Listed below are 7 crystals of space group R3m with their linear thermal expansion coefficient at 300 K and basal-plane lattice thermal conductivity at 300 K. All values were computed with PET-OMAD-S using UPET 0.3.1.

| crystal | linear thermal expansion at 300 K (×10⁻⁶/K) | basal-plane lattice thermal conductivity at 300 K (W/(m K)) |
|---|---|---|
| AlN | 3.3 | 237.97 |
| Si3Ge | 3.4 | 66.09 |
| Si3Sn | 4.0 | 38.32 |
| GaAlP2 | 4.7 | 47.37 |
| Cd2TeS | 7.3 | 4.40 |
| Zn2TeS | 9.7 | 10.18 |
| GeTe | 11.9 | 6.10 |

No crystal in the table exceeds the linear thermal expansion coefficient at 300 K of GeTe, which is 11.9 ×10⁻⁶/K. None falls below that of AlN, which is 3.3 ×10⁻⁶/K. The basal-plane lattice thermal conductivity at 300 K and the linear thermal expansion coefficient at 300 K broadly move in opposite directions across the table. Compare GaAlP2 and Si3Sn. The basal-plane lattice thermal conductivity at 300 K is higher for GaAlP2 (47.37 W/(m K)) than for Si3Sn (38.32 W/(m K)), while the linear thermal expansion coefficient at 300 K is larger for GaAlP2 (4.7 ×10⁻⁶/K) than for Si3Sn (4.0 ×10⁻⁶/K). Crystals that contain tellurium, 3 in number, show a mean linear thermal expansion coefficient at 300 K of 9.6 ×10⁻⁶/K, while the others show 3.9 ×10⁻⁶/K.